The table below lists the defect formation energy and density of states near the Fermi level of 16 point defects in crystals that contain aluminium, as calculated with r2SCAN in VASP 6.6.1.

| crystal | crystal structure | defect | defect formation energy (eV) | DOS within 0.4 eV of the Fermi level (states/eV per atom) |
|---|---|---|---|---|
| Nb6AlIn | Pm-3 | Nb-on-In antisite, cell of 32 atoms | -0.166 | 1.13 |
| TiAlRu2 | P4/mmm | Ru vacancy, cell of 31 atoms | 2.524 | 0.57 |
| Sr3AlO | Pm-3m | Al vacancy, cell of 39 atoms | 0.784 | 0.54 |
| MgAl2 | Cmmm | Al vacancy (site 3 of 3), cell of 35 atoms | 0.862 | 0.40 |
| Al2Rh | P4/mmm | Rh vacancy, cell of 23 atoms | 0.835 | 0.36 |
| Al5Co2 | P6_3/mmc | Co interstitial, cell of 29 atoms | 0.875 | 0.36 |
| Ta3Al5 | P4/mmm | Al vacancy (next to 8 Al and 4 Ta), cell of 31 atoms | 1.081 | 0.35 |
| La3Al11 | Immm | Al vacancy (12-fold site), cell of 27 atoms | 0.668 | 0.32 |
| Al8CuPtW2 | P4/mmm | Pt-on-Al antisite, cell of 24 atoms | 1.022 | 0.32 |
| AlAg | Pm | Al-on-Ag antisite (site 3 of 4), cell of 32 atoms | 0.194 | 0.30 |
| Al3CuAg | P3m1 | Al vacancy (12-fold site), cell of 29 atoms | 0.078 | 0.26 |
| Al3Pt2 | P-3m1 | Pt-on-Al antisite (11-fold site), cell of 45 atoms | 0.006 | 0.23 |
| AlCuAg | Imm2 | Al-on-Cu antisite, cell of 27 atoms | 0.479 | 0.21 |
| Al5CuWMo | P4/mmm | Mo vacancy, cell of 31 atoms | 2.421 | 0.21 |
| Al8Mo3 | C2/m | Mo vacancy (12-fold site), cell of 32 atoms | 0.962 | 0.21 |
| AlInB2P4 | R3m | Al vacancy, cell of 31 atoms | 3.161 | 0.20 |

No clear relation between the density of states near the Fermi level and the defect formation energy appears in this table. The defect formation energy is highest for the Al vacancy in AlInB2P4, with 3.161 eV, and lowest for the Nb-on-In antisite in Nb6AlIn, with -0.166 eV. The defects are neutral, and their energies refer to atoms exchanged with the pure elements.